Films with (110) faces that contain cobalt: net spin moment per atom and density of states near the Fermi level

For 7 films with (110) faces that contain cobalt, the net spin moment per atom and density of states near the Fermi level below were calculated with HSE06 in the unnamed plane-wave code. All crystal structures had first been relaxed with PBEsol.

```
crystal             crystal structure                     film  net moment per atom (μB)  DOS within 0.2 eV of the Fermi level (states/eV per atom)
Ta10CoRuMo8(110)                    –   9 Å, Ru at the surface                      0.11                                                       0.51
Mn5Zn2Al3Co10(110)                  –  10 Å, Zn at the surface                      1.53                                                       0.37
Mn5Al3Co10Si2(110)                  –  10 Å, Si at the surface                      1.46                                                       0.36
CrFeCoGe(110)                   F-43m                    4.0 Å                      2.24                                                       0.31
Mn5Al3Co10Sn2(110)                  –  10 Å, Sn at the surface                      1.51                                                       0.27
MnAlCo2(110)                  Heusler                    6.0 Å                      1.58                                                       0.23
Mn2GaCo(110)                    F-43m                    8.0 Å                      2.25                                                       0.13
```

Crystals with a larger net spin moment per atom mostly have a lower density of states near the Fermi level. The tendency does not hold for Mn5Zn2Al3Co10(110) against Mn5Al3Co10Si2(110). With a net spin moment per atom of 1.53 μB against 1.46 μB, Mn5Zn2Al3Co10(110) still has a density of states near the Fermi level of 0.37 states/eV per atom, which is higher than the 0.36 states/eV per atom of Mn5Al3Co10Si2(110).

At 2.25 μB, the net spin moment per atom of Mn2GaCo(110) is the largest. At 0.11 μB, that of Ta10CoRuMo8(110) is the smallest. A near-equal net spin moment per atom (2.24 μB against 2.25 μB) does not give CrFeCoGe(110) and Mn2GaCo(110) a similar density of states near the Fermi level. It is 0.31 states/eV per atom for CrFeCoGe(110) and 0.13 states/eV per atom for Mn2GaCo(110).